# Crystals of space group R3m: mean nearest-neighbour distance and band gap

I calculated the mean nearest-neighbour distance and band gap of 9 crystals of space group R3m with optB88-vdW, using VASP, and put the results in the table below. The average atomic mass is fixed by the formula, so it doesn't depend on the calculations.

| crystal | mean atomic mass (u) | mean nearest-neighbour distance (Å) | band gap (eV) |
|---|---|---|---|
| SnBiSbTe4 | 137 | 3.120 | 0.29 |
| ZnTlAsSe | 106 | 2.549 | 0.00 |
| Ga2SbAs | 84 | 2.541 | 0.00 |
| ZnInAsSe | 84 | 2.525 | 0.00 |
| ScZnAsSe | 66 | 2.513 | 1.27 |
| TaS2 | 82 | 2.486 | 0.00 |
| ZnRuAs2 | 79 | 2.391 | 0.00 |
| Ti7VC4 | 36 | 2.068 | 0.00 |
| InBN2 | 38 | 1.710 | 0.81 |

Of all the entries, SnBiSbTe4 comes out with the largest mean nearest-neighbour distance (3.120 Å), while the smallest mean nearest-neighbour distance belongs to InBN2 (1.710 Å). As a rough trend, the entries with a higher mean atomic mass also have a larger mean nearest-neighbour distance. I'd point to TaS2 and ScZnAsSe as one exception. The mean atomic mass is 82 u for TaS2 and 66 u for ScZnAsSe, while the mean nearest-neighbour distance is 2.486 Å for TaS2 and 2.513 Å for ScZnAsSe, so the mean nearest-neighbour distance of TaS2 is smaller despite its higher mean atomic mass.